## Notes on point defects in crystals that contain lead: gap between filled and empty levels and defect formation energy

Here are 8 point defects in crystals that contain lead. For each one we give the gap between filled and empty levels and defect formation energy, calculated with PBE+D3(BJ) in GPAW.

| crystal | crystal structure | defect | gap between filled and empty levels (eV) | defect formation energy (eV) |
|---|---|---|---|---|
| CdPbI4 | P3m1 | Cd-on-Pb antisite, cell of 24 atoms | 1.932 | 0.2 |
| PbF4 | I4/mmm | Pb vacancy, cell of 24 atoms | 0.891 | 12.0 |
| MgPb3I8 | P2/m | H interstitial, cell of 25 atoms | 0.628 | 2.0 |
| ZnPbTeSe | R3m | Te-on-Pb antisite, cell of 28 atoms | 0.370 | 1.2 |
| MgPbI4 | P-3m1 | I vacancy (next to 3 Pb), cell of 23 atoms | 0.278 | 2.5 |
| PbI2 | P6_3mc | Pb vacancy (site 1 of 2), cell of 35 atoms | 0.000 | 3.4 |
| PbBi4Te7 | P-3m1 | Bi-on-Te antisite (site 3 of 4), cell of 36 atoms | 0.000 | 0.9 |
| SnPb2I4Br2 | P3m1 | Pb vacancy (next to 3 Br and 3 I), cell of 35 atoms | 0.000 | 3.8 |

Knowing the defect formation energy of a crystal in this table does not tell you much about its gap between filled and empty levels.

Each defect is neutral. Its energy is counted for atoms exchanged with the pure elements.